The formation energy and density of states near the Fermi level of crystals of space group P-3m1 that contain selenium

Using r2SCAN as implemented in GPAW, the formation energy and density of states near the Fermi level were computed for 9 crystals of space group P-3m1 that contain selenium. The table summarizes these values. The mean atomic mass is not a result of the calculations. It follows directly from the chemical formula.

| crystal | formation energy (eV/atom) | mean atomic mass (u) | DOS within 0.2 eV of the Fermi level (states/eV per atom) |
|---|---|---|---|
| Bi2SbSe3 | -0.092 | 129 | 0.6 |
| Al2GaInSe6 | -0.676 | 71 | 0.4 |
| GaAuSe2 | -0.135 | 106 | 0.3 |
| Hg2SnTe2Se | -0.180 | 142 | 0.3 |
| Zn3TeSe2 | -0.412 | 80 | 0.2 |
| Zn2SnTe2Se | -0.291 | 97 | 0.2 |
| Cd3TeSe2 | -0.546 | 104 | 0.2 |
| Cd2SnTe2Se | -0.416 | 113 | 0.1 |
| Cd3SeO2 | -0.898 | 75 | 0.1 |

Of all the entries, Cd3SeO2 shows the lowest formation energy and Bi2SbSe3 the highest, with values of -0.898 eV/atom and -0.092 eV/atom respectively. In general, the mean atomic mass is higher where the formation energy is higher, with some exceptions. The comparison of Zn3TeSe2 with Cd3TeSe2 runs against this pattern. Although Zn3TeSe2 has a higher formation energy (-0.412 eV/atom versus -0.546 eV/atom), its mean atomic mass of 80 u is lower than that of Cd3TeSe2 (104 u). Likewise, Zn2SnTe2Se has a higher formation energy than Cd2SnTe2Se (-0.291 eV/atom and -0.416 eV/atom, respectively), and yet its mean atomic mass is lower, with 97 u compared with 113 u. The mean formation energy is -0.620 eV/atom among the 3 crystals that contain cadmium and -0.298 eV/atom among those that do not. The series Zn2SnTe2Se -0.291 eV/atom, Cd2SnTe2Se -0.416 eV/atom, Hg2SnTe2Se -0.180 eV/atom differs only in one element, taken from successive rows of the same group, and its formation energy changes direction along the way.